### Chlorine-doped crystals that contain tellurium: calculated distance to the site's neighbours, maximum gap near the Fermi level and change in volume per atom

Listed below are 8 chlorine-doped crystals that contain tellurium together with their distance to the site's neighbours, maximum gap near the Fermi level and change in volume per atom, as calculated with PBE+D3(BJ) using the unnamed code.

```
crystal      crystal structure                                                                defect  mean distance to neighbours (Å)  max. gap near the Fermi level (eV)  change in volume (%)
Te6Br2O11                 Cmcm                                            Cl-doped, cell of 38 atoms                           3.4980                                2.75                  -0.8
WTeSe                   P6_3mc                                            Cl-doped, cell of 24 atoms                           2.5036                                0.62                  -0.9
W4Te3Se5                    Cm                                            Cl-doped, cell of 24 atoms                           2.5033                                0.56                  -0.5
WTeS                       R3m                                            Cl-doped, cell of 36 atoms                           2.5080                                0.52                   0.1
Ga2TeSe                    R3m  Cl-doped, −0.5% biaxial strain in the (0001) plane, cell of 28 atoms                           2.6153                                0.41                  -0.1
Bi2Te3                    R-3m                                            Cl-doped, cell of 35 atoms                           2.9967                                0.31                   0.0
Bi2Sb2Te5S                  Pm                                            Cl-doped, cell of 40 atoms                           2.9939                                0.26                   0.6
GaIn3Te2Se2               P3m1                                            Cl-doped, cell of 32 atoms                           2.6944                                0.21                   0.6
```

In general, a larger change in volume per atom goes with a smaller maximum gap near the Fermi level, although the trend is not strict. The trend does not hold for Cl-doped Te6Br2O11 and Cl-doped WTeSe. Although the change in volume per atom of Cl-doped Te6Br2O11 is larger, at -0.8 % compared with -0.9 %, its maximum gap near the Fermi level is larger: 2.75 eV against 0.62 eV. The largest maximum gap near the Fermi level in the table belongs to Cl-doped Te6Br2O11 (2.75 eV), the smallest to Cl-doped GaIn3Te2Se2 (0.21 eV).